The table contains 15 crystals of space group C2/m that contain carbon together with their formation energies, which were calculated with PBE in CP2K. The mean atomic mass was not calculated in the runs. It was worked out from the chemical formula.

```
crystal,mean atomic mass (u),formation energy (eV/atom)
Ta6SiC5,97.8,-0.412
Ti2VCN2,31.1,-1.313
Ta3Nb2C5,78.9,-0.684
Ta3NbC4,85.5,-0.688
MgPbC2N4,38.9,-0.243
LaZrC4,46.4,-0.144
Ta2Nb4C3,85.5,-0.577
W6C5,105.7,0.037
ZrCS,45.1,-0.584
MgGeC2N4,22.1,-0.185
La4C2N5,59.1,-1.003
MgSnC2N4,27.9,-0.204
Lu2C2O7,44.2,-2.079
TiTa2VC4,63.6,-0.730
SnC3O8,23.6,0.273
```

Across the table, the formation energy did not follow the mean atomic mass in any clear way. The formation energy decreased steadily along the series MgGeC2N4 -0.185 eV/atom, MgSnC2N4 -0.204 eV/atom, MgPbC2N4 -0.243 eV/atom, in which one element moved down its group. The highest formation energy in the table was found for SnC3O8, at 0.273 eV/atom, while the lowest formation energy was that of Lu2C2O7, at -2.079 eV/atom.